# Table of calculated volume per atom, transverse speed of sound, density and bulk modulus: crystals of space group P4_2/mmc

The table reports volume per atom, transverse speed of sound, density and bulk modulus for 11 crystals of space group P4_2/mmc. These values were not measured but calculated, with r2SCAN in VASP 6.6.1.

| crystal | volume per atom (Å³) | transverse speed of sound (km/s) | density (g/cm³) | bulk modulus (GPa) |
|---|---|---|---|---|
| SnSe | 30.23 | 1.1 | 5.430 | 34.62 |
| NiS | 15.60 | 2.3 | 4.829 | 116.51 |
| PtSe | 21.66 | 1.5 | 10.506 | 119.09 |
| NiO | 9.69 | 3.1 | 6.399 | 214.01 |
| PdSe | 21.87 | 1.4 | 7.037 | 90.42 |
| PdS | 18.84 | 1.9 | 6.103 | 111.34 |
| PbO | 19.72 | 1.3 | 9.400 | 66.51 |
| CuO | 10.79 | 1.9 | 6.122 | 165.28 |
| PtS | 18.67 | 1.9 | 10.099 | 144.86 |
| PdO | 12.54 | 2.1 | 8.107 | 181.14 |
| AgO | 14.52 | 1.1 | 7.085 | 119.79 |

The transverse speed of sound diminishes monotonically as one element is moved down its group: PdO 2.1 km/s, PdS 1.9 km/s, PdSe 1.4 km/s. Crystals with a higher transverse speed of sound tend to have a higher bulk modulus as well. The tendency does not hold for NiS and CuO. With a transverse speed of sound of 2.3 km/s, NiS exceeds CuO (1.9 km/s), but its bulk modulus, 116.51 GPa, is lower than that of CuO, 165.28 GPa. A further exception is given by PdS and AgO: PdS has the higher transverse speed of sound (1.9 km/s against 1.1 km/s), yet its bulk modulus of 111.34 GPa is lower than that of AgO (119.79 GPa). Averaged over the 3 crystals that contain selenium, the transverse speed of sound is 1.3 km/s. For the other crystals, the average is 1.9 km/s.